Ran 17 crystals of three elements in Quantum ESPRESSO with PBEsol. The table lists the resulting Fermi velocity, maximum atomic spin moment and density of states near the Fermi level. Structures were relaxed beforehand with a different method, PBE.

\begin{tabular}{lrrrr}
\hline
crystal & structure & mean Fermi velocity (×10⁵ m/s) & max. spin moment of an atom (μB) & DOS within 0.2 eV of the Fermi level (states/eV per atom) \\
\hline
Ni2PdPt & P4/mmm & 2.6 & 0.8 & 1.6 \\
CoNiPd & I4mm & 3.1 & 2.0 & 1.1 \\
NiAgPt2 & P4/mmm & 3.4 & 0.7 & 1.1 \\
TiAl2Ni & I4/mmm & 2.0 & 0.0 & 1.0 \\
Co2NiPd & Pmm2 & 2.8 & 1.9 & 1.0 \\
CoPdPt & I4mm & 3.9 & 2.1 & 1.0 \\
FeCoPt & I4mm & 3.2 & 2.9 & 1.0 \\
CrNiTe2 & R3m & 3.5 & 3.2 & 0.8 \\
CdCuO2 & R3m & 1.8 & 0.3 & 0.8 \\
AlFeNi2 & P4/mmm & 3.2 & 2.8 & 0.8 \\
HfVN2 & P4/mmm & 3.7 & 1.0 & 0.7 \\
Cr2AsP & P-6m2 & 3.2 & 2.1 & 0.7 \\
TiCoCu2 & Pmmm & 3.0 & 0.7 & 0.7 \\
ZnCuO2 & P-6m2 & 2.9 & 0.0 & 0.5 \\
CrWN2 & P3m1 & 2.6 & 1.5 & 0.5 \\
HfCrN2 & P4/mmm & 5.7 & 2.5 & 0.4 \\
MnAuSi & half-Heusler & 9.4 & 3.8 & 0.2 \\
\hline
\end{tabular}

- Maximum atomic spin moment and Fermi velocity tend to rise together here. There are exceptions.
- Co2NiPd is an exception with respect to NiAgPt2. Its maximum atomic spin moment is larger (1.9 μB against 0.7 μB), but its Fermi velocity is lower (2.8 ×10⁵ m/s against 3.4 ×10⁵ m/s).
- Same for FeCoPt and HfVN2. FeCoPt has the larger maximum atomic spin moment, 2.9 μB against 1.0 μB. Its Fermi velocity of 3.2 ×10⁵ m/s is still lower than the 3.7 ×10⁵ m/s of HfVN2.
- The 3 crystals that contain copper average 0.3 μB in maximum atomic spin moment. The others average 1.9 μB.